**Table of lattice parameters a: crystals of space group P6_3/mcm that contain gallium**

Logged here are 7 crystals of space group P6_3/mcm that contain gallium with their lattice parameters a, computed at the r2SCAN level using VASP. Unlike the other columns, the mean atomic mass is not a computed quantity but follows from the formula.

```
crystal    mean atomic mass (u)   a (Å)
La5Ga3                    113.0  8.9454
Zr5GaSn3                   98.0  8.6945
Y5Ga3                      81.7  8.6097
Sc5Ga3                     54.2  8.0872
Hf5Ga3                    137.7  7.9427
Ti5Ga4                     57.6  7.8262
Hf3Ti2Ga3                 105.0  7.8219
```

Of the crystals listed, La5Ga3 has the largest lattice parameter a, at 8.9454 Å, whilst Hf3Ti2Ga3 has the smallest, at 7.8219 Å. Sorting by mean atomic mass does not bring the lattice parameter a into any recognisable order here. With just one element replaced by the next in its group, the lattice parameter a goes up step by step: Sc5Ga3 8.0872 Å, Y5Ga3 8.6097 Å, La5Ga3 8.9454 Å.